Films that contain niobium: mean nearest-neighbour distance, surface energy and work function

This table collects calculated mean nearest-neighbour distance, surface energy and work function for 7 films that contain niobium, obtained with r2SCAN in GPAW 26.7.0.

```
crystal        crystal structure    film  mean nearest-neighbour distance (Å)  surface energy (J/m²)  work function (eV)
TaNbC(11-20)                P3m1   4.7 Å                               2.0947                    3.4                 3.5
NbS(11-20)               WC type   6.5 Å                               2.4603                    1.3                 4.0
NbSi2(0001)               P6_222  13.1 Å                               2.5725                    2.4                 4.0
NbP(110)                  I4_1md   3.5 Å                               2.4578                    2.2                 4.2
TaNb2Al9(001)               Immm  11.5 Å                               2.6955                    2.1                 4.4
NbW(010)                    Cmmm   6.8 Å                               2.7466                    2.9                 4.7
NbAs2(110)                  C2/m   9.3 Å                               2.5915                    1.4                 5.1
```

The largest mean nearest-neighbour distance belongs to NbW(010), at 2.7466 Å, while TaNbC(11-20) has the smallest, at 2.0947 Å. As a tendency, the work function increases with the mean nearest-neighbour distance, so crystals with a larger mean nearest-neighbour distance mostly show a larger work function. The tendency does not hold for NbSi2(0001) and NbP(110). Although the mean nearest-neighbour distance of NbSi2(0001) is larger (2.5725 Å against 2.4578 Å), its work function is smaller (4.0 eV against 4.2 eV). NbSi2(0001) and NbAs2(110) have nearly the same mean nearest-neighbour distance (2.5725 Å and 2.5915 Å) but clearly different work functions (4.0 eV and 5.1 eV).